**Crystals that contain hafnium: volume per atom and density**

Below you'll find the volume per atom and density of 14 crystals that contain hafnium. Everything was calculated in VASP 6.6.1 at the PBE level.

```
crystal	structure	volume per atom (Å³)	density (g/cm³)
HfB10	P4/mmm	9.6	4.5
HfSi4	I4/mmm	20.6	4.7
Sr3HfBi	Cm	38.8	5.6
NaHf	rock salt	25.1	6.7
RbHfC4	F-43m	12.5	6.9
HfBr	zinc blende	27.5	7.8
Hf3SiO8	Cmmm	11.4	8.4
Hf2F3	Pm-3m	16.4	8.4
HfGe3	Cu3Au type	18.4	9.0
Hf3Si2N	P-6m2	16.1	10.4
LuHfO2	I4/mcm	15.2	10.6
Hf4H3	P-42m	14.1	12.1
LuHfO	P4/mmm	16.7	12.2
Hf2NO	R-3m	11.8	13.6
```

As far as this table goes, density and volume per atom look unrelated. Density is the mean atomic mass divided by the volume per atom. With mass in u and volume in Å³, multiply by 1.6605 to get g/cm³. The largest volume per atom in the table belongs to Sr3HfBi, at 38.8 Å³, and the smallest to HfB10, at 9.6 Å³.